For 15 films with (11-20) faces, I give the band gap, ionisation energy and electron affinity below. These are calculated values, obtained with PBE as implemented in GPAW 26.7.0. The crystal structures were relaxed beforehand with PBEsol.

| crystal | crystal structure | film | band gap (eV) | ionisation energy (eV) | electron affinity (eV) |
|---|---|---|---|---|---|
| MgBeO2(11-20) | P3m1 | 13.5 Å | 3.4 | 5.2 | 1.734 |
| MgZnSe2(11-20) | P3m1 | 4.1 Å | 2.9 | 6.2 | 3.273 |
| Zn2CdHgS4(11-20) | P3m1 | 3.9 Å | 2.6 | 6.1 | 3.510 |
| BaHfS3(11-20) | P3m1 | 6.7 Å | 2.1 | 5.4 | 3.347 |
| GaInAsP(11-20) | R3m | 4.1 Å | 1.7 | 5.4 | 3.619 |
| GaInAs2(11-20) | P3m1 | 4.1 Å | 1.7 | 5.4 | 3.669 |
| AlGaSbP(11-20) | R3m | 4.1 Å | 1.7 | 5.3 | 3.656 |
| ZnHgSeS(11-20) | P3m1 | 6.0 Å | 1.7 | 5.7 | 4.075 |
| Zn2AsI(11-20) | P3m1 | 8.3 Å | 1.6 | 5.2 | 3.528 |
| ScTlSe2(11-20) | R-3m | 7.8 Å | 1.3 | 4.7 | 3.422 |
| Al2GaAs2P(11-20) | P3m1 | 7.9 Å | 1.1 | 5.3 | 4.213 |
| CdHgTeSe(11-20) | P3m1 | 8.9 Å | 1.1 | 5.4 | 4.270 |
| MgGeSe3(11-20) | R3c | 9.9 Å | 1.0 | 5.1 | 4.109 |
| Hg3Te2Se(11-20) | P3m1 | 9.1 Å | 0.7 | 4.9 | 4.242 |
| Sn2TeSe(11-20) | R-3m | 8.6 Å | 0.6 | 4.5 | 3.932 |

I see a tendency for a larger electron affinity to go with a smaller band gap. It is not without exceptions. GaInAs2(11-20) and ScTlSe2(11-20) do not fit the tendency. With 3.669 eV against 3.422 eV, GaInAs2(11-20) has the larger electron affinity, while its band gap of 1.7 eV is larger than the 1.3 eV of ScTlSe2(11-20). CdHgTeSe(11-20) has the largest electron affinity here (4.270 eV), while MgBeO2(11-20) has the smallest (1.734 eV).